**Crystals of space group P-4m2 that contain bismuth: formation energy and lattice parameter a**

The table below lists the formation energy and lattice parameter a of 9 crystals of space group P-4m2 that contain bismuth, calculated with PBEsol in VASP. The column of mean atomic mass derives from the chemical formula rather than from the calculations.

```
crystal      mean atomic mass (u)  formation energy (eV/atom)  a (Å)
AgBi3As2Te2                 142.5                        0.15   4.98
In5TlBi6                    169.4                       -0.01   4.94
CdPbBi2                     184.4                        0.06   4.88
NbBiO4                       61.0                       -1.99   3.57
TaBiO4                       75.7                       -2.07   3.58
Mn2NiCuBiSb                  93.8                        0.10   4.23
Cs2AgBiSb2                  137.7                       -0.26   5.21
SrHfBi4Sb2                  168.2                       -0.21   5.21
B2BiAs                       76.4                        0.49   3.60
```

Averaged over the 3 crystals that contain antimony, the lattice parameter a is 4.88 Å, compared with 4.26 Å for the rest. Crystals with a higher mean atomic mass mostly have a larger lattice parameter a as well. Compared with Cs2AgBiSb2, CdPbBi2 has the higher mean atomic mass (184.4 u against 137.7 u), but its lattice parameter a, 4.88 Å, is smaller than the 5.21 Å of Cs2AgBiSb2.